For 7 crystals of space group P-3m1 that contain fluorine, the minimum direct gaps given below were calculated with PBE, using GPAW 26.7.0. Before these calculations, the structures had been relaxed with PBEsol. The mean atomic mass given in the table derives from the formula alone.

```
crystal    mean atomic mass (u)  minimum direct gap (eV)
K2TiF6                     26.7                      5.0
Cs2HfF6                    62.0                      7.6
Rb4VGaF12                  38.4                      1.1
Rb2LiRhF6                  39.5                      2.3
Cs2ZrF6                    52.3                      7.1
K2PtF6                     43.0                      2.6
Cs2TiF6                    47.5                      5.1
```

Where the minimum direct gap is larger, the mean atomic mass is mostly higher too. K2TiF6 departs from this tendency: its minimum direct gap is larger than that of Rb2LiRhF6 (5.0 eV against 2.3 eV), yet its mean atomic mass is lower (26.7 u against 39.5 u). The minimum direct gap of K2TiF6 (5.0 eV) is close to that of Cs2TiF6 (5.1 eV). Their mean atomic mass, however, differs clearly, at 26.7 u and 47.5 u. The 3 crystals in the table that contain caesium differ in mean minimum direct gap from the others: 6.6 eV compared with 2.8 eV.